# Crystals of space group R-3m compared by band gaps

The band gaps shown here were calculated for 10 crystals of space group R-3m with GPAW at the HSE06@PBE level. Structure relaxation had been done beforehand with r2SCAN+D3(BJ). Unlike the other values, the mean atomic mass comes directly from the formula.

\begin{tabular}{lrr}
\hline
crystal & band gap (eV) & mean atomic mass (u) \\
\hline
Cd2I3Cl & 2.79 & 107 \\
CdCl2 & 4.81 & 61 \\
CdBr2 & 3.86 & 91 \\
B4PN3 & 3.65 & 15 \\
Bi2S3 & 1.27 & 103 \\
Bi2Te3 & 0.76 & 160 \\
Zn3CdCl8 & 5.35 & 49 \\
Bi2TeSe2 & 1.18 & 141 \\
Bi2Se3 & 0.75 & 131 \\
GaS & 2.39 & 51 \\
\hline
\end{tabular}

The band gap ranges from 0.75 eV for Bi2Se3 to 5.35 eV for Zn3CdCl8. A larger band gap tends to come with a lower mean atomic mass.

Compare CdCl2 and B4PN3. With 4.81 eV, the band gap of CdCl2 is larger than the 3.65 eV of B4PN3, yet its mean atomic mass, 61 u, is higher than 15 u. A mean band gap of 0.99 eV holds for the 4 crystals that contain bismuth. The rest average 3.81 eV. Down the group, the band gap does not change in one direction: Bi2S3 1.27 eV, Bi2Se3 0.75 eV, Bi2Te3 0.76 eV.